### Table: electron affinity, minimum direct gap and ionisation energy for films with (001) faces

The table below lists the electron affinity, minimum direct gap and ionisation energy of 9 films with (001) faces, all calculated with PBE in VASP. All geometries were relaxed with PBEsol beforehand.

| crystal | crystal structure | film | electron affinity (eV) | minimum direct gap (eV) | ionisation energy (eV) |
|---|---|---|---|---|---|
| Sc2InN3(001) | Immm | 19.2 Å | 3.22 | 0.454 | 3.67 |
| Ge(001) | Cmcm | 19.8 Å, H-capped | 3.93 | 0.323 | 4.16 |
| SiGe(001) | C2/c | 8.3 Å, H-capped | 3.52 | 1.438 | 4.96 |
| PdPtSe2S2(001) | P2_1/c | 11.2 Å | 4.79 | 0.255 | 5.03 |
| RuP4(001) | P-1 | 18.6 Å | 4.63 | 0.468 | 5.04 |
| HfO2(001) | I4_1/amd | 5.2 Å | 2.02 | 3.982 | 5.86 |
| TiO2(001) | Pnma | 9.0 Å | 3.99 | 2.774 | 6.61 |
| ScTaO4(001) | C2/m | 13.0 Å | 3.13 | 3.758 | 6.68 |
| CdSnO3(001) | C2/m | 7.0 Å | 6.26 | 1.455 | 7.66 |

There is a rough trend that the minimum direct gap is larger where the ionisation energy is higher. CdSnO3(001) and HfO2(001) do not follow this. The ionisation energy of CdSnO3(001) is higher (7.66 eV versus 5.86 eV), but its minimum direct gap of 1.455 eV is smaller than the 3.982 eV of HfO2(001). Looking at the 4 crystals that contain oxygen, their minimum direct gap averages 2.992 eV. The other crystals average 0.588 eV.